### Crystals that contain aluminium: heat capacity at 300 K, Poisson's ratio and effective hole mass

The table below gathers 14 crystals that contain aluminium and gives their heat capacity at 300 K, Poisson's ratio and effective hole mass, all calculated with PBEsol in VASP.

| crystal | structure | isobaric heat capacity at 300 K (J/(K·mol of atoms)) | Poisson's ratio | hole mass (mₑ) |
|---|---|---|---|---|
| Al3SbAs2 | I-4m2 | 22.41 | 0.27 | 0.204 |
| Al2InSb3 | Imm2 | 23.31 | 0.28 | 0.131 |
| BaSr2Al3Ge3H3 | R3 | 19.11 | 0.19 | 0.748 |
| AlGaIn2N4 | P-42m | 18.27 | 0.30 | 0.262 |
| AlGaCdS4 | I-4 | 22.09 | 0.27 | 0.499 |
| Al2GaSb2As | I-4m2 | 23.01 | 0.27 | 0.110 |
| Al2GaAsP2 | I-4m2 | 21.57 | 0.26 | 0.257 |
| Al3GaP4 | P-43m | 20.96 | 0.27 | 0.312 |
| InAlSb2 | P3m1 | 23.58 | 0.28 | 0.085 |
| InAlSb2 | P-4m2 | 23.57 | 0.28 | 0.079 |
| Al2InAsP2 | I-4m2 | 21.86 | 0.28 | 0.240 |
| AlInP2 | P-4m2 | 21.71 | 0.29 | 0.246 |
| AlSb | zinc blende | 22.82 | 0.27 | 0.174 |
| Al2InSbP2 | I-4m2 | 22.17 | 0.28 | 0.207 |

AlGaIn2N4 has the lowest heat capacity at 300 K in the table (18.27 J/(K·mol of atoms)), and InAlSb2 (P3m1) the highest (23.58 J/(K·mol of atoms)). As a rule, crystals with a higher heat capacity at 300 K here have a smaller effective hole mass, though the pattern is not without exceptions. The comparison between AlGaCdS4 and Al2GaAsP2 breaks the pattern. The heat capacity at 300 K is 22.09 J/(K·mol of atoms) for AlGaCdS4 and 21.57 J/(K·mol of atoms) for Al2GaAsP2, but the effective hole mass of AlGaCdS4, 0.499 mₑ, is larger than the 0.257 mₑ found for Al2GaAsP2. A mean heat capacity at 300 K of 22.98 J/(K·mol of atoms) for the 7 crystals that contain antimony stands against 20.80 J/(K·mol of atoms) for all the others.